Work function and net spin moment per atom were calculated for 9 films with (111) faces with r2SCAN in VASP and are collected below. Crystal structures were relaxed with PBE before these calculations.

| crystal | crystal structure | film | work function (eV) | net moment per atom (μB) |
|---|---|---|---|---|
| Fe3Pt2Os3(111) | – | 9 Å, Os at the surface | 5.57 | 1.2 |
| Fe3Pt(111) | Cu3Au type | 8.6 Å | 4.93 | 2.4 |
| FePd3(111) | Cu3Au type | 9.0 Å | 4.92 | 1.1 |
| Fe3Pd(111) | Cu3Au type | 6.5 Å | 4.70 | 2.3 |
| Ni3Pd(111) | – | 8 Å, Ni at the surface | 4.68 | 0.7 |
| CeY2Sn9(111) | – | 8 Å, Y at the surface | 4.05 | 0.1 |
| CeB6(111) | Pm-3m | 4.8 Å | 3.97 | 0.1 |
| La2CeSn9(111) | – | 8 Å, La at the surface | 3.86 | 0.1 |
| Ti2In5(111) | – | 8 Å, Ti at the surface | 3.72 | 0.6 |

Where the work function is larger, the net spin moment per atom is mostly larger too. Counterexample: work function of CeY2Sn9(111) is larger than that of Ti2In5(111) (4.05 eV, 3.72 eV), yet the net spin moment per atom of CeY2Sn9(111) is smaller (0.1 μB, 0.6 μB). Similar work function, different net spin moment per atom: Fe3Pt(111) (4.93 eV, 2.4 μB) and FePd3(111) (4.92 eV, 1.1 μB).